### Table of substitution energy and change in volume per atom for nitrogen-doped crystals

This data set holds 14 nitrogen-doped crystals with their substitution energy and change in volume per atom, all calculated with SevenNet-l3i5 using SevenNet.

| crystal | crystal structure | defect | substitution energy (eV) | change in volume (%) |
|---|---|---|---|---|
| SiC | wurtzite | N-doped, +1.5% biaxial strain in the (0001) plane, cell of 36 atoms | −0.8 | −0.02 |
| LaB5C | P4mm | N-doped, cell of 28 atoms | 0.2 | 0.14 |
| CsO | Immm | N-doped, cell of 32 atoms | 2.5 | 1.36 |
| Ba2Nb5O9 | P4/mmm | N-doped, cell of 32 atoms | 2.6 | 0.04 |
| Al4CO4 | Cmc2_1 | N-doped, cell of 36 atoms | 4.1 | 0.84 |
| TaNbO5 | P2/m | N-doped, cell of 28 atoms | 4.2 | 0.53 |
| MgZnO2 | R-3m | N-doped, +2.4% biaxial strain in the (0001) plane, cell of 28 atoms | 4.4 | −0.01 |
| BaSrTi2O6 | I4mm | N-doped, cell of 40 atoms | 4.9 | −0.29 |
| BaCaTi2O6 | Amm2 | N-doped, cell of 30 atoms | 4.9 | 0.02 |
| La2O3 | P6/mmm | N-doped, +2% biaxial strain in the (0001) plane, cell of 30 atoms | 4.9 | 0.08 |
| SiO2 | rutile | N-doped, cell of 24 atoms | 5.0 | 1.62 |
| Li3AsO4 | Pmn2_1 | N-doped, cell of 32 atoms | 5.1 | 0.66 |
| ZrHfTi2O8 | Pmm2 | N-doped, cell of 24 atoms | 5.4 | 0.65 |
| ThO2 | I4/mmm | N-doped, −2% biaxial strain in the (001) plane, cell of 24 atoms | 5.4 | 0.40 |

The 3 crystals that contain carbon had a mean substitution energy of 1.2 eV, the others one of 4.5 eV. Across these crystals, the change in volume per atom and the substitution energy varied without any clear relation to each other. The defects were neutral, and their energies are for atoms exchanged with the pure elements.